### Computed surface energy and ionisation energy of films that contain lead

The values below were calculated, not measured. They cover surface energy and ionisation energy for 6 films that contain lead and were obtained with HSE06 in the unnamed plane-wave code.

```
crystal            crystal structure    film  surface energy (J/m²)  ionisation energy (eV)
K2Ge2Pb2O7(10-10)                P-3  15.0 Å                  0.601                    5.60
Pb3O4(100)                      Pbam  17.0 Å                  0.231                    6.56
Ti3Pb2O8(110)                   C2/m   5.3 Å                  0.647                    6.43
SnPb3O6(11-20)                   R-3  11.9 Å                  0.631                    5.73
Pb5Te3Se2(11-20)                R-3m   6.7 Å                  0.430                    4.69
Pb7Se2S5(100)                   C2/m   8.2 Å                  0.313                    5.08
```

Sorting by ionisation energy gave no clear order in surface energy.